Ionisation energy and electron affinity: values for single layers that contain sulfur

This table collects calculated ionisation energy and electron affinity for 14 single layers that contain sulfur. All values come from optB86b-vdW calculations carried out in VASP 6.6.1. Structural relaxation had been carried out earlier with PBE.

\begin{tabular}{lrr}
\hline
crystal & ionisation energy (eV) & electron affinity (eV) \\
\hline
ZrHfS4 & 6.56 & 5.37 \\
InS & 6.49 & 4.83 \\
GaInS2 & 6.47 & 4.62 \\
GaS & 6.40 & 4.12 \\
Hf3SeS5 & 6.27 & 5.21 \\
TiWMoS6 & 6.26 & 5.95 \\
PbPS3 & 6.25 & 4.20 \\
MoS2 & 6.11 & 4.43 \\
WMo3S8 & 6.06 & 4.37 \\
WMoS4 & 6.00 & 4.28 \\
SnPS3 & 5.95 & 4.35 \\
W3MoS8 & 5.94 & 4.18 \\
WS2 & 5.88 & 4.06 \\
SiPS3 & 5.62 & 4.12 \\
\hline
\end{tabular}

There is a general tendency for the ionisation energy to be higher in crystals with a larger electron affinity. One exception is WMo3S8: its electron affinity of 4.37 eV is larger than the 4.12 eV of GaS, but its ionisation energy, 6.06 eV, is lower than that of GaS, 6.40 eV. At one end of the range stands TiWMoS6, with an electron affinity of 5.95 eV. At the other stands WS2, with 4.06 eV.